Below you'll find volume per atom, formation energy, band gap on the k-point mesh and net spin moment per atom for 8 crystals of space group Im-3m. These are calculated values (PBE+U, run in VASP 6.6.1). Zero stands for any gap under 0.1 eV.

| crystal | volume per atom (Å³) | formation energy (eV/atom) | gap on the k-point mesh (eV) | net moment per atom (μB) |
|---|---|---|---|---|
| Eu3Ga2Ni6 | 17.09 | -0.260 | 0.0 | 1.96 |
| Gd4Ru7Ge6 | 17.60 | -0.539 | 0.0 | 1.63 |
| Cr3AsF12 | 15.30 | -2.840 | 2.1 | 0.19 |
| Cr3SbF12 | 16.27 | -2.901 | 1.5 | 0.19 |
| Cr3BiF12 | 16.88 | -2.914 | 2.7 | 0.19 |
| Rb4MgCo3F12 | 14.40 | -2.846 | 3.0 | 0.15 |
| K4MgNi3F12 | 13.38 | -2.896 | 5.2 | 0.10 |
| Eu4In12Pd | 26.89 | -0.404 | 0.0 | 0.00 |

- The series Cr3AsF12 2.1 eV, Cr3SbF12 1.5 eV, Cr3BiF12 2.7 eV swaps one element for the next one down its group, and the band gap on the k-point mesh goes up at some steps and down at others.
- As a rule, a larger volume per atom goes along with a smaller band gap on the k-point mesh in this table, though it doesn't hold for every pair.
- A case that breaks the pattern is Cr3BiF12. Its volume per atom is larger than that of Cr3AsF12 (16.88 Å³ vs. 15.30 Å³), and still its band gap on the k-point mesh is larger, 2.7 eV against 2.1 eV for Cr3AsF12.
- With 17.09 Å³ and 16.88 Å³, Eu3Ga2Ni6 and Cr3BiF12 are almost level in volume per atom. Their band gap on the k-point mesh is another matter: 0.0 eV against 2.7 eV.
- The mean band gap on the k-point mesh is 2.9 eV among the 5 crystals that contain fluorine and 0.0 eV among the remaining ones.